This table holds calculated density, volume per atom and formation energy for 10 crystals that contain niobium. The method was PBE, and the program was VASP.

```
crystal,structure,density (g/cm³),volume per atom (Å³),formation energy (eV/atom)
YNbO4,I4_1md,5.06,13.4,-3.099
Ba3TiNb2O9,P-3m1,6.35,13.8,-2.948
HfNbO4,I4_1/amd,8.71,10.7,-2.880
Sr2NbAsO6,P4/mmm,5.36,13.6,-2.414
Ba4ScNbSe8,C2/m,5.03,31.1,-1.619
TaNb4N5,P-6m2,9.32,11.1,-1.094
NbW2CN2,Cm,12.25,11.3,-0.387
NbNi3,Pmmn,9.03,12.4,-0.315
TaNb2AlCo8,Cm,9.73,12.3,-0.265
NbRu2,cubic Laves,10.45,15.6,-0.034
```

In most cases, where the density is higher, the formation energy is higher. Compare Ba3TiNb2O9 and Ba4ScNbSe8. Ba3TiNb2O9 has the higher density, 6.35 g/cm³ against 5.03 g/cm³. Its formation energy, -2.948 eV/atom, is still lower than the -1.619 eV/atom of Ba4ScNbSe8. The same break in the trend appears for NbW2CN2 and TaNb2AlCo8. The density of NbW2CN2 (12.25 g/cm³) is higher than that of TaNb2AlCo8 (9.73 g/cm³). Even so, the formation energy of NbW2CN2 (-0.387 eV/atom) is lower than that of TaNb2AlCo8 (-0.265 eV/atom). The density hardly separates YNbO4 (5.06 g/cm³) from Ba4ScNbSe8 (5.03 g/cm³). The formation energy does, at -3.099 eV/atom and -1.619 eV/atom. The formation energy spans from -3.099 eV/atom for YNbO4 to -0.034 eV/atom for NbRu2.